For 6 crystals that contain iodine, we calculated the formation energy, mean nearest-neighbour distance and minimum direct gap with PBE+D3, using SIESTA 5.4.2, and gathered the results in the table.

| crystal | formation energy (eV/atom) | mean nearest-neighbour distance (Å) | minimum direct gap (eV) |
|---|---|---|---|
| Na6CdI8 (Fm-3m) | -1.509 | 3.122 | 2.5 |
| CdIBr (P3m1) | -1.000 | 2.903 | 2.3 |
| Mg3CdI2N2 (Cmm2) | -0.685 | 2.288 | 1.0 |
| SbI3 (R-3) | -0.897 | 3.039 | 2.0 |
| CdI2 (P6_3mc) | -0.954 | 3.016 | 2.4 |
| Ag2IBr (P4/nmm) | -0.481 | 2.863 | 2.6 |

- Na6CdI8 has the largest mean nearest-neighbour distance in the table, at 3.122 Å, and Mg3CdI2N2 the smallest, at 2.288 Å.
- A larger mean nearest-neighbour distance mostly comes with a lower formation energy.
- The trend does not hold for SbI3 and CdIBr. With 3.039 Å against 2.903 Å, SbI3 is the one whose mean nearest-neighbour distance is larger, but its formation energy is higher (-0.897 eV/atom against -1.000 eV/atom).